The table below gives the calculated gap between filled and empty levels and maximum atomic spin moment of 10 point defects in crystals that contain sulfur, obtained with PBEsol in GPAW.

| crystal | crystal structure | defect | gap between filled and empty levels (eV) | max. spin moment of an atom (μB) |
|---|---|---|---|---|
| MoS2 | – | 7.14% Sb, sheet | 0.000 | 0.1 |
| BaS | rock salt | As-doped, cell of 32 atoms | 0.000 | 0.2 |
| CrCuS2 | R3m | S-on-Cu antisite, cell of 28 atoms | 0.000 | 2.6 |
| Na2Sr2CS | P-6 | Sr vacancy, cell of 35 atoms | 0.000 | 0.2 |
| TeSO6 | R-3 | Te vacancy, cell of 31 atoms | 0.000 | 0.4 |
| CdHgS2 | Cm | 12.5% Mn, +0.8% biaxial strain in the (10-10) plane | 0.000 | 4.0 |
| Zn3SO6 | R3 | Al-doped, cell of 40 atoms | 0.113 | 0.2 |
| Li3SbS3 | R-3 | H interstitial, cell of 29 atoms | 0.129 | 0.3 |
| GaS | – | As-doped, sheet, cell of 36 atoms | 0.164 | 0.2 |
| Fe2S3O12 | R-3 | Al-doped, cell of 34 atoms | 1.000 | 4.0 |

In this table there is no clear relation between maximum atomic spin moment and gap between filled and empty levels.